Computed minimum direct gaps for a set of crystals that contain fluorine

We calculated the minimum direct gaps of 13 crystals that contain fluorine at the HSE06@PBE level with GPAW. The values are listed in the table below. The crystal structures had previously been relaxed with PBE. We note that the mean atomic mass follows from the composition and was not computed.

| crystal | structure | minimum direct gap (eV) | mean atomic mass (u) |
|---|---|---|---|
| NaHF2 | R-3m | 8.99 | 15.50 |
| Li2ClF | P4/mmm | 7.92 | 17.08 |
| Ca3CdF8 | Pm-3m | 7.21 | 32.05 |
| NaInF4 | R-3m | 6.34 | 35.63 |
| Mg3PbF8 | Cmmm | 5.04 | 36.01 |
| Rb2GeF6 | P-3m1 | 8.09 | 39.73 |
| RbAgGeF6 | P3m1 | 5.09 | 42.22 |
| Rb2HfF6 | P-3m1 | 9.30 | 51.49 |
| RbF | P6_3/mmc | 6.84 | 52.23 |
| Ca2SbF | R-3m | 1.43 | 55.23 |
| Cs2PdI2F4 | C2/m | 1.35 | 78.00 |
| Cs2GaTlI3F3 | R3m | 1.99 | 97.76 |
| CsPbIF2 | Pmmm | 3.91 | 101.00 |

Rb2HfF6 shows the largest minimum direct gap of all entries, 9.30 eV. At the other end of the range lies Cs2PdI2F4, with 1.35 eV. Crystals with a larger minimum direct gap generally have a lower mean atomic mass, although the trend is not without exceptions. Rb2HfF6 and Ca3CdF8 provide a counterexample. The minimum direct gap of Rb2HfF6 is larger (9.30 eV against 7.21 eV), but the mean atomic mass of Rb2HfF6 is higher (51.49 u against 32.05 u). Taking the 3 entries that contain iodine separately, we obtain a mean minimum direct gap of 2.42 eV, against 6.62 eV for the rest of the table.